### Density, volume per atom and minimum direct gap of crystals of four elements

The table holds calculated density, volume per atom and minimum direct gap of 10 crystals of four elements. Method: LDA. Program: SIESTA 5.4.2. Unlike the other values, the mean atomic mass is fixed by the formula.

| crystal | structure | density (g/cm³) | volume per atom (Å³) | mean atomic mass (u) | minimum direct gap (eV) |
|---|---|---|---|---|---|
| Pb4Te2SeS | R3m | 8.35 | 29.70 | 149.38 | 0.470 |
| ScCuW2O8 | P2 | 7.66 | 10.91 | 50.35 | 1.037 |
| AuMo2SbO8 | P2 | 7.07 | 12.50 | 53.22 | 0.777 |
| Sr2TaAlO6 | Fm-3m | 6.95 | 11.44 | 47.92 | 3.573 |
| Sr2TaBiO6 | Amm2 | 6.88 | 15.97 | 66.12 | 1.678 |
| Li2HfPbSe4 | Pmm2 | 6.65 | 22.32 | 89.43 | 0.538 |
| Cu2HgGeS4 | I-42m | 5.70 | 19.24 | 66.07 | 0.196 |
| Ga4In4Se5S3 | P3m1 | 5.14 | 24.84 | 76.83 | 0.515 |
| Ga2In2AsP3 | R3m | 4.82 | 23.13 | 67.12 | 0.252 |
| CaMgC2O6 | R-3 | 3.01 | 10.19 | 18.44 | 5.300 |

The minimum direct gap is largest for CaMgC2O6 (5.300 eV) and smallest for Cu2HgGeS4 (0.196 eV). Where the minimum direct gap is larger, the volume per atom is mostly smaller.

Ga4In4Se5S3 and Cu2HgGeS4 break the trend. The minimum direct gap is larger for Ga4In4Se5S3 (0.515 eV) than for Cu2HgGeS4 (0.196 eV). The volume per atom is larger for Ga4In4Se5S3 (24.84 Å³) than for Cu2HgGeS4 (19.24 Å³). The crystals that contain oxygen number 5. Their minimum direct gap is 2.473 eV on average, against 0.394 eV for the others.

The volumes here come from LDA. They are usually slightly smaller than measured, and the densities slightly higher. Some of these crystals exist only on paper. Calculations of this kind cannot tell which ones can be made.